For 15 crystals that contain bismuth, the band gaps were calculated with LDA using GPAW, and the results are gathered in the following table. The geometries were not relaxed anew here, but taken from an earlier relaxation with r2SCAN+D3(BJ). The mean atomic mass requires no calculation, since it is fixed by the chemical formula alone. As is usual for LDA, the calculated band gaps are likely to be somewhat smaller than measured values. These results say nothing about whether each crystal can be made in practice, and some of the structures considered are purely hypothetical.

| crystal | structure | mean atomic mass (u) | band gap (eV) |
|---|---|---|---|
| Bi2As4Te8Se | Cm | 121 | 0.324 |
| BiSbTe2Se | Cm | 133 | 0.167 |
| BiSbTe3 | P2/m | 143 | 0.196 |
| BiSbTe3 | P3m1 | 143 | 0.178 |
| Bi6Te7Se2 | C2/m | 154 | 0.369 |
| Bi3SbS6 | Cm | 94 | 0.725 |
| SrBiS2F | P4/nmm | 76 | 0.646 |
| BiI3 | R-3 | 147 | 2.282 |
| BiSbS3 | Immm | 85 | 0.000 |
| CuBiSCl2 | Cmcm | 75 | 0.570 |
| BiS2 | P6_3/mmc | 91 | 0.000 |
| BiSb3Te2Se4 | Cm | 115 | 0.401 |
| Bi2SeSCl2 | Pmc2_1 | 100 | 1.655 |
| Lu2Bi2AsCl | P3m1 | 146 | 0.000 |
| AuBiH4 | Cmmm | 68 | 0.000 |

BiI3 and Lu2Bi2AsCl share almost the same mean atomic mass (147 u as against 146 u), and yet the band gap of BiI3, 2.282 eV, stands clearly apart from the 0.000 eV of Lu2Bi2AsCl. In this table, the mean atomic mass and the band gap do not appear to be related in any clear way.